Computed mean nearest-neighbour distance and formation energy for crystals that contain selenium

The following table holds mean nearest-neighbour distance and formation energy of 13 crystals that contain selenium, as computed with LDA in VASP. We take the mean atomic mass from the formula, not from the calculations.

```
crystal,mean nearest-neighbour distance (Å),formation energy (eV/atom),mean atomic mass (u)
Bi2Se3 (R-3m),2.89,-0.370,131
ZnCd3Te2Se2 (P3m1),2.61,-0.438,102
Mg2Zn3Te4Se (Imm2),2.60,-0.614,83
ZnHg3Te2Se2 (Cm),2.59,-0.229,135
ReTeSe (R3m),2.57,0.054,131
Zr2SeS3 (P3m1),2.56,-1.598,60
Ta4Se7O (P3m1),2.49,-1.003,108
Zn2Hg2Te2SeS (Pmm2),2.49,-0.336,112
Nb2Se5 (I4/mmm),2.42,-0.203,83
Ti2SeS3 (P3m1),2.41,-1.394,45
ZnCd2SeS2 (Cm),2.39,-0.678,72
AlCuSe2 (I-42d),2.38,-0.622,62
LiFeSeS (P3m1),2.19,-0.565,43
```

Among these crystals, Bi2Se3 shows the largest mean nearest-neighbour distance (2.89 Å), while LiFeSeS shows the smallest (2.19 Å). The table shows the mean nearest-neighbour distance mostly following the mean atomic mass: higher mean atomic mass, larger mean nearest-neighbour distance. Not every pair follows the pattern. For Zn2Hg2Te2SeS and Mg2Zn3Te4Se, the mean atomic masses are 112 u and 83 u, so Zn2Hg2Te2SeS has the higher mean atomic mass, yet the mean nearest-neighbour distances are 2.49 Å and 2.60 Å, and the mean nearest-neighbour distance of Zn2Hg2Te2SeS is the smaller one. The calculations say nothing about whether all these crystals can be made. Some exist only on paper.